Results for crystals of space group I4mm that contain silicon: density of states near the Fermi level and formation energy

Using Quantum ESPRESSO at the PBE level, we obtain the density of states near the Fermi level and formation energy of 10 crystals of space group I4mm that contain silicon, listed in the table. We take the mean atomic mass directly from the formula, not from the calculations.

<table>
<tr><th>crystal</th><th>DOS within 0.2 eV of the Fermi level (states/eV per atom)</th><th>formation energy (eV/atom)</th><th>mean atomic mass (u)</th></tr>
<tr><td>Ir4SiGe3</td><td>0.75</td><td>−0.14</td><td>126.9</td></tr>
<tr><td>CoIrRuSi6</td><td>0.43</td><td>−0.39</td><td>57.9</td></tr>
<tr><td>NiIrRuSi6</td><td>0.41</td><td>−0.38</td><td>57.8</td></tr>
<tr><td>CoPdRuSi6</td><td>0.41</td><td>−0.32</td><td>48.3</td></tr>
<tr><td>CoPtRuSi6</td><td>0.40</td><td>−0.39</td><td>58.2</td></tr>
<tr><td>CoNiRuSi6</td><td>0.40</td><td>−0.37</td><td>43.0</td></tr>
<tr><td>TiCoNiSi6</td><td>0.35</td><td>−0.38</td><td>37.1</td></tr>
<tr><td>Ni4SiGe3</td><td>0.32</td><td>−0.24</td><td>60.1</td></tr>
<tr><td>CoNiIrSi6</td><td>0.28</td><td>−0.45</td><td>53.2</td></tr>
<tr><td>WSiGe</td><td>0.18</td><td>−0.10</td><td>94.9</td></tr>
</table>

Ir4SiGe3 has the highest density of states near the Fermi level in the table (0.75 states/eV per atom), and WSiGe has the lowest density of states near the Fermi level (0.18 states/eV per atom). For these crystals, knowing the density of states near the Fermi level tells us little about the mean atomic mass. The density of states near the Fermi level changes direction within the series CoNiRuSi6 0.40 states/eV per atom, CoPdRuSi6 0.41 states/eV per atom, CoPtRuSi6 0.40 states/eV per atom, in which one element descends its group.